**Crystals that contain sodium: density of states near the Fermi level, density and volume per atom**

Calculated with optB88-vdW in CP2K 2026.2, the density of states near the Fermi level, density and volume per atom of 7 crystals that contain sodium are set out below. Unlike the other values, the mean atomic mass is fixed by the formula and was not calculated.

| crystal | structure | mean atomic mass (u) | DOS within 0.2 eV of the Fermi level (states/eV per atom) | density (g/cm³) | volume per atom (Å³) |
|---|---|---|---|---|---|
| NaBi | P4/mmm | 116 | 0.39 | 6.47 | 29.770 |
| NaPb | CsCl type | 115 | 0.46 | 6.61 | 28.933 |
| NaPb | R-3m | 115 | 0.63 | 6.28 | 30.441 |
| NaLaPb2O6 | P4/mmm | 67 | 0.21 | 7.26 | 15.383 |
| NaHgF2 | R-3m | 65 | 0.23 | 6.49 | 16.729 |
| NaPdSi2 | Cmcm | 46 | 0.44 | 4.13 | 18.648 |
| Na6GeTe | P-6m2 | 42 | 0.25 | 2.40 | 29.287 |

The densities of states near the Fermi level and volumes per atom broadly rise together: crystals with a higher density of states near the Fermi level mostly show a larger volume per atom. One departure from the tendency involves NaPb (CsCl type) and NaBi. Although NaPb (CsCl type) has the higher density of states near the Fermi level of the two, at 0.46 states/eV per atom against 0.39 states/eV per atom, its volume per atom of 28.933 Å³ is smaller than the 29.770 Å³ of NaBi. The highest density of states near the Fermi level in the table belongs to NaPb (R-3m), at 0.63 states/eV per atom, and the lowest to NaLaPb2O6, at 0.21 states/eV per atom.